**Table of maximum atomic spin moment and formation energy for crystals that contain potassium**

Each of the 11 crystals that contain potassium in the table was calculated with PBE+U in VASP, and the columns give the maximum atomic spin moment and formation energy that came out.

```json
[
  {"crystal": "RbKNiO2 (C2/c)", "max. spin moment of an atom (μB)": 1.75, "formation energy (eV/atom)": -1.23},
  {"crystal": "KNi4SbO7 (Cc)", "max. spin moment of an atom (μB)": 1.79, "formation energy (eV/atom)": -1.42},
  {"crystal": "KCo4SbO7 (Cmc2_1)", "max. spin moment of an atom (μB)": 2.65, "formation energy (eV/atom)": -1.59},
  {"crystal": "K2MnAs2O7 (P-42_1m)", "max. spin moment of an atom (μB)": 4.60, "formation energy (eV/atom)": -2.02},
  {"crystal": "KSrCrO3 (Cmce)", "max. spin moment of an atom (μB)": 2.81, "formation energy (eV/atom)": -2.29},
  {"crystal": "KMn4Ag3F12 (Amm2)", "max. spin moment of an atom (μB)": 4.66, "formation energy (eV/atom)": -2.45},
  {"crystal": "K3Mn2O2F7 (C2/c)", "max. spin moment of an atom (μB)": 2.82, "formation energy (eV/atom)": -2.54},
  {"crystal": "K2MnNi3F12 (R-3m)", "max. spin moment of an atom (μB)": 3.08, "formation energy (eV/atom)": -2.57},
  {"crystal": "KVAlO4 (Cm)", "max. spin moment of an atom (μB)": 0.95, "formation energy (eV/atom)": -2.74},
  {"crystal": "RbKCr2F10 (Pmc2_1)", "max. spin moment of an atom (μB)": 2.03, "formation energy (eV/atom)": -2.88},
  {"crystal": "K2VSi3O9 (R3)", "max. spin moment of an atom (μB)": 1.01, "formation energy (eV/atom)": -2.93}
]
```

In this table the formation energy and the maximum atomic spin moment show no clear relation to each other. The 3 crystals that contain nickel have a mean formation energy of -1.74 eV/atom, the others one of -2.43 eV/atom.